VASP was used with r2SCAN0 to calculate minimum direct gaps. The calculations cover 9 crystals that contain zirconium. The table below gives the results. The structures used here come from a prior relaxation with PBEsol. The mean atomic mass is not a calculated result. It follows directly from the chemical formula.

```
crystal       structure  mean atomic mass (u)  minimum direct gap (eV)
ZrCoBi     half-Heusler                 119.7                    3.338
ZrCoSb     half-Heusler                  90.6                    3.418
ZrSe2            Pca2_1                  83.1                    2.411
ZrTiPb2O6          P4mm                  64.9                    5.068
ZrTiPb2O6           R3m                  64.9                    5.324
SrZr2SnO6        P4/mmm                  48.5                    5.101
ZrTiO4            P-4m2                  33.8                    5.025
ZrTiO4            F-43m                  33.8                    6.794
ZrSiO4               P2                  30.6                    7.437
```

The mean atomic mass and the minimum direct gap mostly move in opposite directions. Where the mean atomic mass is higher, the minimum direct gap is usually smaller. ZrTiPb2O6 (R3m) and ZrTiO4 (P-4m2) are an example of an exception. Although the mean atomic mass of ZrTiPb2O6 (R3m) is higher, at 64.9 u against 33.8 u, its minimum direct gap is larger, at 5.324 eV against 5.025 eV. Of the crystals in the table, 6 contain oxygen. Their mean minimum direct gap is 5.792 eV. For the rest the mean is 3.056 eV.